# Calculated ionisation energy, electron affinity, surface energy and band gap for films with (100) faces that contain sulfur

We look at 7 films with (100) faces that contain sulfur in this table. The ionisation energy, electron affinity, surface energy and band gap were calculated with PBE, using Quantum ESPRESSO.

| crystal | crystal structure | film | ionisation energy (eV) | electron affinity (eV) | surface energy (J/m²) | band gap (eV) |
|---|---|---|---|---|---|---|
| Mg4ZnS5(100) | C2/m | 21.2 Å | 5.023 | 3.667 | 1.1 | 1.36 |
| CoSbS(100) | Pmn2_1 | 3.6 Å | 4.798 | 4.536 | 0.7 | 0.26 |
| Pb5Se2S3(100) | Imm2 | 6.4 Å | 4.579 | 3.862 | 0.4 | 0.72 |
| Zn5Se3S2(100) | I-4m2 | 6.0 Å | 5.737 | 3.765 | 0.4 | 1.97 |
| MnCdS2(100) | Pmn2_1 | 8.2 Å | 4.997 | 4.146 | 0.4 | 0.85 |
| Sn2SeS(100) | Pmn2_1 | 8.2 Å | 5.069 | 4.109 | 0.3 | 0.96 |
| Ge4Se5S3(100) | C2 | 5.1 Å | 5.689 | 4.401 | 0.1 | 1.29 |

The largest band gap belongs to Zn5Se3S2(100) (1.97 eV). The smallest band gap belongs to CoSbS(100) (0.26 eV). Compare the band gap with the ionisation energy. On the whole, a larger band gap comes with a higher ionisation energy. Take Mg4ZnS5(100) and Sn2SeS(100). The band gap of Mg4ZnS5(100) is larger, 1.36 eV against 0.96 eV. But its ionisation energy is lower, 5.023 eV against 5.069 eV.